**Minimum direct gaps for a set of crystals of four elements**

The minimum direct gaps listed here for 8 crystals of four elements are calculated values (vdW-DF2, SIESTA 5.4.2). Structures were relaxed beforehand with PBE. The mean atomic mass is given by the formula rather than calculated.

```
crystal      structure  mean atomic mass (u)  minimum direct gap (eV)
ZnAl4CdO8        F-43m                  29.6                      3.3
Sc4ZnCdO8        F-43m                  34.7                      3.0
ZnGa4CdO8        F-43m                  41.8                      1.9
ZnIn4CdO8        F-43m                  54.6                      1.0
Zr2PtSnS8         C2/m                  62.7                      0.6
Be3CdHgSe5        Imm2                  73.5                      1.4
HfTi2Ni3Sn3       Imm2                  89.6                      0.7
Cs2SnI4Br2      I4/mmm                 116.9                      0.2
```

Sorting by mean atomic mass roughly reverses the order by minimum direct gap, with smaller minimum direct gaps mostly among crystals of higher mean atomic mass. The tendency fails for Be3CdHgSe5 compared with ZnIn4CdO8. Its mean atomic mass is higher (73.5 u against 54.6 u), but its minimum direct gap is larger (1.4 eV against 1.0 eV). If the table is split, the 5 crystals that contain cadmium come to a mean minimum direct gap of 2.1 eV, the rest to 0.5 eV.